Table: formation energy and density of crystals that contain tin

We look at 13 crystals that contain tin. Their formation energy and density were calculated with PBE+D3(BJ). The code was VASP. Mean atomic mass comes from the formula alone. No calculation is needed.

<table>
<tr><th>crystal</th><th>structure</th><th>formation energy (eV/atom)</th><th>mean atomic mass (u)</th><th>density (g/cm³)</th></tr>
<tr><td>InAuSn</td><td>I4mm</td><td>-0.09</td><td>143.5</td><td>10.58</td></tr>
<tr><td>Re3SnSe4S4</td><td>Pmm2</td><td>-0.25</td><td>93.5</td><td>7.83</td></tr>
<tr><td>TiNbSnTe6</td><td>Cm</td><td>-0.40</td><td>113.9</td><td>6.92</td></tr>
<tr><td>Sn2Te3Se</td><td>Cm</td><td>-0.19</td><td>116.5</td><td>6.70</td></tr>
<tr><td>Sn2Se3S</td><td>P2/m</td><td>-0.40</td><td>84.4</td><td>5.64</td></tr>
<tr><td>Sn4Te3S5</td><td>Pm</td><td>-0.33</td><td>84.8</td><td>5.49</td></tr>
<tr><td>ZrSnP2I2</td><td>Pm</td><td>-0.49</td><td>87.6</td><td>5.29</td></tr>
<tr><td>SnPbP2</td><td>R3m</td><td>0.13</td><td>97.0</td><td>5.28</td></tr>
<tr><td>Mo2Sn2SeS7</td><td>P3m1</td><td>-0.48</td><td>61.1</td><td>5.12</td></tr>
<tr><td>Sn2TeS3</td><td>P2_1/m</td><td>-0.38</td><td>76.9</td><td>5.11</td></tr>
<tr><td>SnP2</td><td>P2_1/m</td><td>0.05</td><td>60.2</td><td>4.72</td></tr>
<tr><td>MgSnO2</td><td>Pmm2</td><td>-1.82</td><td>43.8</td><td>4.47</td></tr>
<tr><td>TiSnS4</td><td>P-3m1</td><td>-0.93</td><td>49.1</td><td>3.99</td></tr>
</table>

There is a tendency here. A higher density mostly means a higher mean atomic mass. Sn2Se3S and SnPbP2 are one exception. The density of Sn2Se3S is higher (5.64 g/cm³ against 5.28 g/cm³). But its mean atomic mass is lower (84.4 u against 97.0 u). Why is SnPbP2 less dense than Sn2Se3S? Its atoms are heavier, but they take up more room: 30.50 Å³ per atom, against 24.84 Å³. Density is mean atomic mass divided by volume per atom. The larger volume more than makes up for the higher mass. The density ranges from 3.99 g/cm³ for TiSnS4 to 10.58 g/cm³ for InAuSn.